## Electron affinity, ionisation energy and band gap of films that contain oxygen

The 20 films that contain oxygen in the table are listed with their electron affinity, ionisation energy and band gap. These were obtained from calculations with PBEsol in VASP. The structures used here are those relaxed with PBE.

| crystal | crystal structure | film | electron affinity (eV) | ionisation energy (eV) | band gap (eV) |
|---|---|---|---|---|---|
| Al2O3(10-11) | R-3c | 7.9 Å | 3.82 | 7.37 | 3.6 |
| HfGeO4(001) | I4_1/a | 10.6 Å | 4.20 | 7.60 | 3.4 |
| LiTaO3(11-20) | R3c | 10.4 Å | 3.31 | 6.70 | 3.4 |
| Y2HfO5(001) | Cmcm | 10.9 Å | 1.29 | 4.43 | 3.1 |
| TiO2(100) | C2/m | 11.8 Å | 4.76 | 7.55 | 2.8 |
| ZrO2(100) | P4_2/nmc | 5.4 Å | 2.37 | 5.01 | 2.6 |
| Y2O3(0001) | R-3c | 12.7 Å | 1.11 | 3.49 | 2.4 |
| AlBiO3(11-20) | R3c | 10.8 Å | 3.47 | 5.81 | 2.3 |
| KLaTi2O6(100) | I-42m | 11.1 Å | 3.70 | 6.03 | 2.3 |
| MgGeO3(001) | C2/c | 10.3 Å | 4.65 | 6.67 | 2.0 |
| ZrTiO4(100) | C2/m | 10.3 Å | 4.15 | 6.06 | 1.9 |
| NbNO(110) | I4_1md | 5.6 Å | 4.53 | 6.43 | 1.9 |
| SnSiO4(100) | P-42_1m | 11.3 Å | 5.61 | 7.46 | 1.8 |
| SnO2(0001) | P3_221 | 6.4 Å | 6.65 | 8.05 | 1.4 |
| SnPbO2(11-20) | R3m | 7.6 Å | 3.34 | 4.68 | 1.3 |
| GeSnO4(010) | Cmmm | 6.6 Å | 6.52 | 7.73 | 1.2 |
| BaSn2PbO6(100) | I-42m | 8.8 Å | 4.82 | 5.80 | 1.0 |
| HfSiO4(110) | F-43m | 11.7 Å | 4.68 | 5.53 | 0.8 |
| Li2PdO2(010) | Immm | 7.6 Å | 3.33 | 4.16 | 0.8 |
| Bi2TeO2(101) | I4/mmm | 11.5 Å | 3.48 | 4.02 | 0.5 |

Crystals with a larger electron affinity mostly have a higher ionisation energy as well. Compare BaSn2PbO6(100) with Al2O3(10-11): the electron affinity is 4.82 eV and 3.82 eV, so BaSn2PbO6(100) has the larger electron affinity. The ionisation energy of BaSn2PbO6(100) (5.80 eV) is nevertheless lower than that of Al2O3(10-11) (7.37 eV). Of the crystals in the table, 5 contain tin. Their mean electron affinity is 5.39 eV, against 3.52 eV for the remaining ones.